Calculations with HSE06 in the unnamed plane-wave code provide the ionisation energy, mean nearest-neighbour distance and minimum direct gap of the 8 films that contain oxygen compiled below.

| crystal | crystal structure | film | ionisation energy (eV) | mean nearest-neighbour distance (Å) | minimum direct gap (eV) |
|---|---|---|---|---|---|
| LaBiTeO2(100) | I4mm | 8.1 Å | 4.2 | 2.37 | 2.074 |
| Ba3Lu2O6(101) | I4/mmm | 4.2 Å | 4.8 | 2.23 | 3.726 |
| In2O3(11-20) | R-3c | 11.0 Å | 7.6 | 2.09 | 2.012 |
| HfO2(010) | Pnma | 8.2 Å | 8.2 | 2.06 | 5.653 |
| GaBiO3(001) | Pcca | 14.9 Å | 5.4 | 1.90 | 3.008 |
| Li2O(311) | antifluorite | 13.8 Å | 5.1 | 1.88 | 4.203 |
| TiZnO3(10-11) | R-3 | 8.4 Å | 7.7 | 1.85 | 4.595 |
| CaWO4(101) | I4_1/a | 4.7 Å | 8.3 | 1.85 | 6.607 |

For the majority of entries, a larger mean nearest-neighbour distance is accompanied by a smaller minimum direct gap. Comparing HfO2(010) with Li2O(311) gives a counterexample. The mean nearest-neighbour distance of HfO2(010) (2.06 Å) exceeds that of Li2O(311) (1.88 Å), while the minimum direct gap of HfO2(010) (5.653 eV) is larger than that of Li2O(311) (4.203 eV).